**Crystals of three elements and their calculated densities of states near the Fermi level**

MGGAC calculations with VASP were performed for 15 crystals of three elements, and the resulting densities of states near the Fermi level are given in the table. Prior to these calculations, all structures were relaxed with PBEsol. The mean atomic mass column is determined by the formula of each crystal, not by the calculations.

```
crystal,DOS within 0.2 eV of the Fermi level (states/eV per atom),mean atomic mass (u)
ScZnAu6 (P4/mmm),0.395,162
TiAlAg6 (Pmm2),0.409,90
Sc2GaCo (P4/mmm),0.414,55
TiAlCu6 (Pmm2),0.422,57
Sc2AlCo (P4/mmm),0.423,44
Sc2InCo (P4/mmm),0.432,66
NbZnAu6 (P4/mmm),0.433,168
TiW3N4 (P3m1),0.458,82
Sc2CoSn (P4/mmm),0.459,67
TiZnAu6 (P4/mmm),0.544,162
RuW3N4 (P3m1),0.582,89
VW3N4 (P3m1),0.595,82
W3MoN4 (P3m1),0.607,88
TiAlNi6 (Pmm2),0.731,53
TiAlRu6 (Pmm2),0.889,85
```

No clear relation between density of states near the Fermi level and mean atomic mass is apparent in this set. Sc2InCo and NbZnAu6 have nearly the same density of states near the Fermi level (0.432 states/eV per atom and 0.433 states/eV per atom) but clearly different mean atomic masses (66 u and 168 u).